Table of outward shift of the neighbours and maximum shift of a host atom for zinc vacancies in crystals that contain sulfur

For 13 zinc vacancies in crystals that contain sulfur, the outward shift of the neighbours and maximum shift of a host atom were calculated with MACE-MPA-0 using MACE. The results are given in the table below.

```
crystal    crystal structure                                                                                defect  mean outward shift of neighbours (Å)  max. shift of a host atom (Å)
ZnAl2S4               spinel                                                          Zn vacancy, cell of 27 atoms                                -0.017                          0.061
MgZnS2                 P-4m2                 Zn vacancy, +1.5% biaxial strain in the (001) plane, cell of 31 atoms                                 0.026                          0.062
MgZn3S4                 P3m1                                            Zn vacancy (site 1 of 3), cell of 31 atoms                                 0.028                          0.065
MgZnCd2S4               P3m1                                                          Zn vacancy, cell of 31 atoms                                 0.074                          0.091
Zn2SeS                  P3m1                                            Zn vacancy (site 4 of 6), cell of 47 atoms                                -0.025                          0.092
ZnCd3S4                P-43m                                                          Zn vacancy, cell of 31 atoms                                -0.071                          0.099
Zn2CdHgS4               P3m1  Zn vacancy (site 1 of 2), +2.4% biaxial strain in the (0001) plane, cell of 31 atoms                                -0.020                          0.143
Zn3Cd2S5                 R3m                                            Zn vacancy (site 1 of 3), cell of 29 atoms                                 0.034                          0.144
Zn2TeS                   R3m                                   Zn vacancy (next to 3 S and 1 Te), cell of 27 atoms                                 0.066                          0.161
Zn6SeS5                   Cm                                            Zn vacancy (site 4 of 6), cell of 23 atoms                                -0.074                          0.168
ZnCdHgS3                P3m1                                            Zn vacancy (site 1 of 2), cell of 35 atoms                                 0.077                          0.190
Zn2HgS3               P6_3mc                                            Zn vacancy (site 2 of 2), cell of 35 atoms                                -0.022                          0.208
ZnIn2S4                    –                                                   Zn vacancy, sheet, cell of 27 atoms                                 0.746                          0.793
```

The outward shift of the neighbours and the maximum shift of a host atom did not show any consistent trend with respect to each other in this set. The maximum shift of a host atom was largest for the Zn vacancy in ZnIn2S4 (0.793 Å) and smallest for the Zn vacancy in ZnAl2S4 (0.061 Å).